## Computed formation energy, density of states near the Fermi level and net spin moment per atom for a set of crystals of three elements

Here we look at 10 crystals of three elements. Their formation energy, density of states near the Fermi level and net spin moment per atom, as listed below, are results of calculations with PBE, performed in VASP. Only the mean atomic mass is not a calculated quantity here, as it follows from the formula.

```json
[
  {"crystal": "YTiO3 (P3m1)", "formation energy (eV/atom)": -3.04, "mean atomic mass (u)": 37, "DOS within 0.2 eV of the Fermi level (states/eV per atom)": 0.39, "net moment per atom (μB)": 0.20},
  {"crystal": "CrFeNi2 (P4mm)", "formation energy (eV/atom)": 0.03, "mean atomic mass (u)": 56, "DOS within 0.2 eV of the Fermi level (states/eV per atom)": 1.04, "net moment per atom (μB)": 0.69},
  {"crystal": "Ni2PBr (R3m)", "formation energy (eV/atom)": -0.05, "mean atomic mass (u)": 57, "DOS within 0.2 eV of the Fermi level (states/eV per atom)": 1.06, "net moment per atom (μB)": 0.11},
  {"crystal": "TaCrN2 (P-6m2)", "formation energy (eV/atom)": -0.68, "mean atomic mass (u)": 65, "DOS within 0.2 eV of the Fermi level (states/eV per atom)": 0.62, "net moment per atom (μB)": 0.20},
  {"crystal": "Co2TeO (C2/m)", "formation energy (eV/atom)": -0.02, "mean atomic mass (u)": 65, "DOS within 0.2 eV of the Fermi level (states/eV per atom)": 0.98, "net moment per atom (μB)": 0.00},
  {"crystal": "Zr2InCo2 (P4/mbm)", "formation energy (eV/atom)": -0.36, "mean atomic mass (u)": 83, "DOS within 0.2 eV of the Fermi level (states/eV per atom)": 0.92, "net moment per atom (μB)": 0.00},
  {"crystal": "CaMnSb2 (I4/mmm)", "formation energy (eV/atom)": -0.40, "mean atomic mass (u)": 85, "DOS within 0.2 eV of the Fermi level (states/eV per atom)": 0.63, "net moment per atom (μB)": 0.87},
  {"crystal": "ZnCo4Pb (P-6m2)", "formation energy (eV/atom)": 0.41, "mean atomic mass (u)": 85, "DOS within 0.2 eV of the Fermi level (states/eV per atom)": 1.61, "net moment per atom (μB)": 0.87},
  {"crystal": "Ni2PdPt (Pmmm)", "formation energy (eV/atom)": -0.04, "mean atomic mass (u)": 105, "DOS within 0.2 eV of the Fermi level (states/eV per atom)": 1.51, "net moment per atom (μB)": 0.54},
  {"crystal": "Co3Cu2Pt3 (R3m)", "formation energy (eV/atom)": 0.00, "mean atomic mass (u)": 111, "DOS within 0.2 eV of the Fermi level (states/eV per atom)": 0.78, "net moment per atom (μB)": 0.76}
]
```

The table suggests a connection between density of states near the Fermi level and formation energy. Crystals with a higher density of states near the Fermi level usually show a higher formation energy as well. The trend does not hold for Ni2PBr and Co3Cu2Pt3. Although the density of states near the Fermi level of Ni2PBr is higher (1.06 states/eV per atom compared with 0.78 states/eV per atom), its formation energy of −0.05 eV/atom is lower than the 0.00 eV/atom of Co3Cu2Pt3.